### A table of distance to the site's neighbours and change in volume per atom for point defects in crystals that contain aluminium

Listed below are 13 point defects in crystals that contain aluminium with their distance to the site's neighbours and change in volume per atom, each worked out in MACE 0.3.16 with MACE-MPA-0.

| crystal | crystal structure | defect | mean distance to neighbours (Å) | change in volume (%) |
|---|---|---|---|---|
| Al | I4/mmm | 3.12% Ru | 2.780 | -1.888 |
| Al7Cd | P2/m | 3.57% Zn | 2.879 | -0.096 |
| InAlN2 | P3m1 | Cd-doped, cell of 32 atoms | 2.199 | -0.069 |
| AlSb | wurtzite | Te-doped, −0.75% biaxial strain in the (0001) plane, cell of 36 atoms | 2.749 | -0.037 |
| TiAl4Mo | Amm2 | 16.7% W, −1% biaxial strain in the (010) plane | 2.798 | 0.007 |
| Al7Co | P-6m2 | Ni-doped, cell of 32 atoms | 2.447 | 0.249 |
| AlPt | P2_13 | 12.5% Ga | 2.645 | 0.396 |
| Mn4Al11 | P-1 | Cr-doped, cell of 30 atoms | 2.630 | 0.501 |
| Al3B4N7 | R3m | 4.76% C | 1.511 | 0.595 |
| Al2GaN3 | Pm | Ti-doped, cell of 24 atoms | 1.955 | 1.037 |
| AlGaIn2N4 | Pm | Mg-doped, cell of 32 atoms | 2.162 | 2.074 |
| Al2Cu | I4/mcm | 25% Ti | 2.654 | 6.339 |
| AlGaB4N6 | P3m1 | 25% Si | 1.789 | 9.340 |

Looking down the distance to the site's neighbours column, the largest value belongs to Al7Cd with 3.57% Zn (2.879 Å) and the smallest to Al3B4N7 with 4.76% C (1.511 Å). The change in volume per atom and the distance to the site's neighbours mostly pull in opposite directions here: a larger change in volume per atom usually comes with a smaller distance to the site's neighbours. Not every crystal fits, though. Al2Cu with 25% Ti has a larger change in volume per atom than Cd-doped InAlN2 (6.339 % against -0.069 %), yet a larger distance to the site's neighbours (2.654 Å against 2.199 Å). Comparing Mg-doped AlGaIn2N4 with Al3B4N7 with 4.76% C gives a further exception. Although Mg-doped AlGaIn2N4 has the larger change in volume per atom of the two (2.074 % versus 0.595 %), its distance to the site's neighbours is larger: 2.162 Å for Mg-doped AlGaIn2N4 and 1.511 Å for Al3B4N7 with 4.76% C. On average, the distance to the site's neighbours is 1.923 Å for the 5 crystals that contain nitrogen and 2.698 Å for the rest.